Below are 9 sheets that contain selenium. For each one, the table gives ionisation energy, minimum direct gap and electron affinity. The values come from LAK calculations in VASP 6.6.1. These calculations start from structures relaxed with r2SCAN+D3(BJ).

| crystal | form | ionisation energy (eV) | minimum direct gap (eV) | electron affinity (eV) |
|---|---|---|---|---|
| Sb4Te5Se | 2 layers | 4.67 | 0.58 | 4.1 |
| Sb2Te2Se | 2 layers | 4.83 | 0.67 | 4.2 |
| ZrSn3Se8 | single layer | 6.44 | 0.84 | 5.6 |
| ZrPtSn2Se8 | single layer | 6.13 | 0.86 | 5.3 |
| ZrSeS | 2 layers | 6.25 | 1.08 | 5.2 |
| ZrHf4Se10 | single layer | 5.96 | 1.09 | 4.9 |
| W2TeSe3 | 2 layers | 5.26 | 1.47 | 3.9 |
| Sn2Se3S | single layer | 6.40 | 1.48 | 5.0 |
| GaSe | turned 180°, Se over a hollow | 5.73 | 2.44 | 3.4 |

There is a tendency here. A higher ionisation energy mostly means a larger electron affinity. The tendency does not hold for Sn2Se3S and ZrPtSn2Se8. The ionisation energy is 6.40 eV for Sn2Se3S and 6.13 eV for ZrPtSn2Se8. The electron affinity is 5.0 eV for Sn2Se3S and 5.3 eV for ZrPtSn2Se8, so smaller for Sn2Se3S.